Here we give the density of states near the Fermi level, net spin moment per atom and degree of spin polarisation near the Fermi level for 6 crystals that contain cobalt. These are calculated values, obtained with r2SCAN+rVV10 in VASP. The crystal structures used here had been relaxed beforehand with PBE. The mean atomic mass is not a calculated result. It follows directly from the chemical formula.

| crystal | structure | DOS within 0.2 eV of the Fermi level (states/eV per atom) | net moment per atom (μB) | mean atomic mass (u) | degree of spin polarisation (%) |
|---|---|---|---|---|---|
| CoNi2Cu | Cmmm | 0.8 | 0.773 | 60 | 64 |
| Co4Cu3Ag | I4/mmm | 0.5 | 0.929 | 67 | 45 |
| Co7SiGe | P3m1 | 0.8 | 1.189 | 57 | 56 |
| LaCo5 | P6/mmm | 1.3 | 1.288 | 72 | 78 |
| Co5Ir | Amm2 | 0.8 | 1.616 | 81 | 50 |
| Co3Ir | P6_3/mmc | 0.8 | 1.621 | 92 | 53 |

There is a general trend for the net spin moment per atom and the mean atomic mass to rise together, although it does not hold for every crystal. The rule does not hold for every pair. Although Co7SiGe has the larger net spin moment per atom (1.189 μB, compared with 0.773 μB for CoNi2Cu), its mean atomic mass of 57 u is lower than the 60 u of CoNi2Cu. At the two ends of the net spin moment per atom range stand Co3Ir, at the top with 1.621 μB, and CoNi2Cu, at the bottom with 0.773 μB.